# Density of states near the Fermi level, formation energy and mean nearest-neighbour distance of crystals that contain tantalum

This table covers 9 crystals that contain tantalum. It gives their density of states near the Fermi level, formation energy and mean nearest-neighbour distance, calculated with optB88-vdW. The program was CP2K. The mean atomic mass is taken directly from the formula.

```
crystal,structure,DOS within 0.2 eV of the Fermi level (states/eV per atom),formation energy (eV/atom),mean nearest-neighbour distance (Å),mean atomic mass (u)
Ta4W3,R-3m,0.901,0.3005,2.755,182.2
TaSeS,R3m,0.825,-1.0762,2.528,97.3
Ti3TaGe2,I4mm,0.772,-0.4607,2.640,78.3
Ta3Mo2,R-3m,0.714,-0.1813,2.763,146.9
TaMoN2,P-6m2,0.482,-0.9600,2.210,76.2
TaW2N3,R32,0.474,-0.6997,2.206,98.4
TaMo3As4,P-6m2,0.423,-0.1951,2.594,96.1
TaW3Si5,Cm,0.374,-0.0820,2.565,97.0
TiTaC2,P4/mmm,0.303,-0.9679,2.201,63.2
```

There is a positive tendency. Where the mean nearest-neighbour distance is larger, the formation energy is mostly higher too. An exception: TaSeS has a larger mean nearest-neighbour distance than TaW2N3 (2.528 Å against 2.206 Å). Its formation energy is lower all the same (−1.0762 eV/atom against −0.6997 eV/atom). Ta4W3 has the highest formation energy in the table, 0.3005 eV/atom. TaSeS has the lowest formation energy, −1.0762 eV/atom.